**Table of volume per atom and density for crystals that contain phosphorus**

This table holds calculated values of the volume per atom and density for 8 crystals that contain phosphorus. The calculations were done in MACE at the MACE-MPA-0 level. Unlike the other columns, the mean atomic mass needs no calculation of the crystal. The formula fixes it.

| crystal | structure | volume per atom (Å³) | mean atomic mass (u) | density (g/cm³) |
|---|---|---|---|---|
| Bi4P | I4/mmm | 28.6 | 173 | 10.053 |
| Ag5PS4I2 | Amm2 | 25.7 | 79 | 5.124 |
| BaNaP | P-62m | 28.6 | 64 | 3.696 |
| AlGaSbP | P3m1 | 25.1 | 62 | 4.120 |
| ZrCu2P2 | P-3m1 | 15.5 | 56 | 5.991 |
| AlGa2InP4 | P-4m2 | 22.2 | 51 | 3.783 |
| Ga2PN | P4/mmm | 13.3 | 46 | 5.744 |
| Al3Ga4InP8 | Pm | 21.5 | 45 | 3.483 |

There is a general tendency for the volume per atom to be larger in crystals whose mean atomic mass is higher. Not every pair follows this. Although Ag5PS4I2 has a higher mean atomic mass than BaNaP (79 u against 64 u), its volume per atom is smaller (25.7 Å³ against 28.6 Å³).